Crystals of space group P-6m2 that contain copper: maximum atomic spin moment, degree of spin polarisation near the Fermi level and volume per atom

This table holds maximum atomic spin moment, degree of spin polarisation near the Fermi level and volume per atom of 15 crystals of space group P-6m2 that contain copper. None of it is measured. I calculated everything with PBE in VASP 6.6.1.

| crystal | max. spin moment of an atom (μB) | degree of spin polarisation (%) | volume per atom (Å³) |
|---|---|---|---|
| V2CuAuTe4 | 2.06 | 91.33 | 27.87 |
| Ti6CoCu | 0.06 | 1.44 | 15.40 |
| NdFeCuSi3 | 2.98 | 78.59 | 14.99 |
| CoCuAg2 | 1.80 | 54.86 | 14.81 |
| In2CoNiCu2 | 0.65 | 26.33 | 14.73 |
| CoCuPt2 | 1.94 | 61.95 | 13.83 |
| Al3Co2Cu3 | 0.16 | 3.86 | 13.20 |
| In2CuSnO6 | 0.60 | 45.10 | 13.03 |
| Ni2CuPt | 0.59 | 68.70 | 12.70 |
| Co3Cu5 | 1.66 | 72.91 | 12.63 |
| Co3Ni2Cu3 | 1.77 | 79.62 | 12.27 |
| Co3Cu5Ru2 | 1.39 | 15.74 | 12.13 |
| Co5Cu3 | 1.66 | 60.76 | 11.27 |
| Co3Cu | 1.60 | 68.15 | 11.13 |
| Co5Cu | 1.61 | 63.04 | 11.02 |

Of all entries, V2CuAuTe4 has the largest volume per atom (27.87 Å³) and Co5Cu the smallest (11.02 Å³). Sorting by volume per atom gives no clear order in the maximum atomic spin moment. I split the table: 11 crystals contain cobalt, with a mean volume per atom of 12.95 Å³. The rest have a mean of 17.15 Å³. Compare NdFeCuSi3 and In2CoNiCu2: volume per atom 14.99 Å³ and 14.73 Å³, nearly equal. Maximum atomic spin moment 2.98 μB and 0.65 μB, clearly apart.

I cannot tell from these calculations whether every crystal here can be made. Some of them exist only on paper.